I ran 13 crystals that contain nitrogen through UPET at the PET-OMAD-S level. The table gives their minimum optical phonon frequency and maximum zone-centre phonon frequency without LO shift.

```
crystal     structure  min. optical phonon at Γ (cm⁻¹)  max. phonon at Γ, no LO shift (cm⁻¹)
Sb4N5            I4/m                             -198                                   448
TaWMoN3         P-6m2                               56                                   548
YSc2GaN4        I-4m2                             -132                                   595
YScAlN3          Imm2                             -213                                   602
Hf3TiNb2N6       C2/m                               87                                   608
ZrTi2VN2         Amm2                              136                                   634
Sc5InN6         P-3m1                               90                                   642
GaN          wurtzite                              133                                   674
NaYZnN2          I4mm                              121                                   792
AlSnBrN2        I-4m2                               85                                   827
AlBPN             R3m                              187                                   835
GaB5As3N3          Cm                              146                                   906
Al2B2PN3         Pmm2                               98                                   944
```

Al2B2PN3 has the highest maximum zone-centre phonon frequency without LO shift, at 944 cm⁻¹. Sb4N5 has the lowest, at 448 cm⁻¹. Crystals with a higher minimum optical phonon frequency mostly have a higher maximum zone-centre phonon frequency without LO shift as well. It's a tendency, not a rule. Compare ZrTi2VN2 with AlSnBrN2. ZrTi2VN2 has a higher minimum optical phonon frequency (136 cm⁻¹ against 85 cm⁻¹). Its maximum zone-centre phonon frequency without LO shift, though, is lower: 634 cm⁻¹ against 827 cm⁻¹. The 3 crystals that contain boron have a mean maximum zone-centre phonon frequency without LO shift of 895 cm⁻¹. The others average 637 cm⁻¹. If a phonon frequency in the table is negative, read it as imaginary. That tells us the structure is unstable in this form.